The volume per atom and shear modulus of crystals that contain tantalum as calculated

Using the unnamed code with PBEsol, the volume per atom and shear modulus were calculated for 14 crystals that contain tantalum, and the table below presents them side by side.

| crystal | structure | volume per atom (Å³) | shear modulus (GPa) |
|---|---|---|---|
| Hf2Ta3C5 | Immm | 11.4 | 224 |
| Ta2VCN2 | P3m1 | 10.1 | 216 |
| Ta5Mo3N8 | Amm2 | 10.2 | 189 |
| TaWMo2P4 | Pmm2 | 14.5 | 140 |
| K2TaSbO6 | P4/mmm | 12.6 | 124 |
| TaMoO4 | Cmmm | 11.3 | 114 |
| TaMoAs4 | P2/m | 17.1 | 92 |
| TaNbRu2 | P4/mmm | 15.6 | 88 |
| Ta3In | P4/mmm | 18.4 | 80 |
| Ta5Nb | P2/m | 17.6 | 63 |
| ZrTaGe2 | R-3m | 18.6 | 60 |
| TaNb3Ga4O16 | I-42m | 12.2 | 50 |
| La2TaNbS8 | C2 | 22.6 | 28 |
| TaCu3S4 | I-42m | 18.2 | 20 |

La2TaNbS8 stands out with a volume per atom of 22.6 Å³, the largest in the table, while the volume per atom of Ta2VCN2, at 10.1 Å³, is the smallest. A general trend links the two properties, in that a higher shear modulus usually comes with a smaller volume per atom. TaMoAs4 and TaNb3Ga4O16 run against this tendency. TaMoAs4 has the higher shear modulus (92 GPa against 50 GPa), while its volume per atom of 17.1 Å³ is larger than the 12.2 Å³ of TaNb3Ga4O16. The same reversal appears when Hf2Ta3C5 is compared with Ta5Mo3N8. The shear modulus of Hf2Ta3C5, 224 GPa, is higher than that of Ta5Mo3N8, 189 GPa, whereas the volume per atom of Hf2Ta3C5 is larger, at 11.4 Å³ against 10.2 Å³.